Crystals of three elements and their calculated volume per atom, net spin moment per atom and density

This entry collects the volume per atom, net spin moment per atom and density of 11 crystals of three elements. The values are results of PBE calculations performed with GPAW. It should be understood that the mean atomic mass follows from the formula and is not a calculated result.

```
crystal,structure,volume per atom (Å³),net moment per atom (μB),density (g/cm³),mean atomic mass (u)
HfFe6Ge6,P6/mmm,13.821,0.84,8.8,73
Cs2CoS2,Ibam,32.488,0.60,4.0,78
Fe2NiCu,P3m1,11.710,1.43,8.3,58
FePdPt,Imm2,14.552,1.22,13.6,119
Fe5CoTe6,P-3m1,18.428,0.87,8.3,92
Co2PtRh,Cmmm,13.206,1.21,13.1,104
Fe3PO7,R3m,12.313,1.36,3.8,28
Mn3Fe5Pt2,R-3m,12.613,1.82,11.0,83
LaNi2Pt3,Cmmm,17.271,0.13,13.5,140
HfMnF6,Fm-3m,17.940,0.62,4.0,43
Mn2PF,Cm,16.317,0.00,4.1,40
```

Crystals with a higher density tend, on the whole, to have a higher mean atomic mass as well. An exception is found in Fe2NiCu and Cs2CoS2. The density of Fe2NiCu is higher (8.3 g/cm³ against 4.0 g/cm³), but its mean atomic mass, at 58 u, is lower than that of Cs2CoS2, at 78 u. That Cs2CoS2 is less dense than Fe2NiCu is explained by the volume per atom. The value for Cs2CoS2 is 32.488 Å³ and that for Fe2NiCu is 11.710 Å³, which more than compensates for the heavier atoms of Cs2CoS2.